**Computed values of mean nearest-neighbour distance, formation energy and density for crystals of three elements**

In the following table I have gathered the mean nearest-neighbour distance, formation energy and density of 9 crystals of three elements, which were obtained from LDA calculations carried out in CP2K 2026.2.

| crystal | structure | mean nearest-neighbour distance (Å) | formation energy (eV/atom) | density (g/cm³) |
|---|---|---|---|---|
| LaAlO3 | P3m1 | 2.041 | -3.0038 | 5.56 |
| MgZnO2 | P-4m2 | 1.962 | -2.1762 | 4.34 |
| Mg4Te3Se | P-4m2 | 2.706 | -0.8961 | 3.73 |
| Mo2TeS3 | P-6m2 | 2.473 | -0.8138 | 6.16 |
| Co2PF | R-3m | 2.195 | -0.6535 | 7.10 |
| Ga2AsP | P-4m2 | 2.372 | -0.3705 | 4.87 |
| Bi4Te3S3 | C2/m | 2.847 | -0.2456 | 7.35 |
| AsPTe3 | C2/m | 2.776 | 0.0647 | 6.21 |
| GePbAs2 | R3m | 2.485 | 0.1313 | 6.21 |

In most cases, the crystals with a larger mean nearest-neighbour distance are also the ones whose formation energy is higher, so the two properties tend to rise together. Not all crystals fit this pattern, as the case of Mg4Te3Se and Ga2AsP shows: the mean nearest-neighbour distance of Mg4Te3Se is larger (2.706 Å against 2.372 Å), while its formation energy is lower (-0.8961 eV/atom against -0.3705 eV/atom). At 2.847 Å, the mean nearest-neighbour distance of Bi4Te3S3 is the largest in the table, whereas MgZnO2 has the smallest mean nearest-neighbour distance, with 1.962 Å.